**Crystals that contain titanium: formation energy, density and mean nearest-neighbour distance**

I calculated the formation energy, density and mean nearest-neighbour distance of 14 crystals that contain titanium with r2SCAN, using the unnamed code, and put the results in the table below. I didn't compute the mean atomic mass. It is simply worked out from the formula.

```
crystal     structure  formation energy (eV/atom)  density (g/cm³)  mean nearest-neighbour distance (Å)  mean atomic mass (u)
Ti3C2        P6_3/mmc                     −0.8702            4.527                                 2.09                    34
TiNbO4         Pmn2_1                     −3.0417            5.100                                 1.97                    34
KLaTi2O6        I-42m                     −3.3107            5.173                                 2.09                    37
HfTiNbVO8          Cm                     −3.1434            5.522                                 1.96                    42
Ti3Sn        P6_3/mmc                     −0.3300            6.110                                 2.91                    66
HfTi2O5            Cm                     −3.2694            6.254                                 1.98                    44
TiTl2F6         P-3m1                     −3.0010            6.531                                 2.11                    63
Sr2TiPtO6        I4/m                     −2.5953            7.061                                 2.08                    51
SrTiSnPbO6       Pmm2                     −2.5019            7.124                                 2.07                    56
HfTiO4         I4_1/a                     −3.5478            7.573                                 1.89                    48
HfTi2MoN4        P4mm                     −1.4759            8.637                                 2.10                    53
TiTaNb2C4        P2/m                     −0.8266            8.768                                 2.21                    58
TiTaW2        Heusler                      0.0063           15.141                                 2.77                   149
TiAu3Pt5         Imm2                     −0.3354           18.735                                 2.74                   179
```

Of all the entries, TiTaW2 comes out with the highest formation energy (0.0063 eV/atom), while the lowest formation energy belongs to HfTiO4 (−3.5478 eV/atom). I see a tendency for a higher formation energy to come with a larger mean nearest-neighbour distance, with a few entries that don't follow it. It doesn't hold for every pair. For TiNbO4 I get a formation energy of −3.0417 eV/atom and a mean nearest-neighbour distance of 1.97 Å, for KLaTi2O6 a formation energy of −3.3107 eV/atom and a mean nearest-neighbour distance of 2.09 Å, so TiNbO4 has the higher formation energy but its mean nearest-neighbour distance is smaller. Likewise, Ti3C2 has a higher formation energy than TiTl2F6 (−0.8702 eV/atom compared with −3.0010 eV/atom), and still its mean nearest-neighbour distance is smaller, at 2.09 Å compared with 2.11 Å.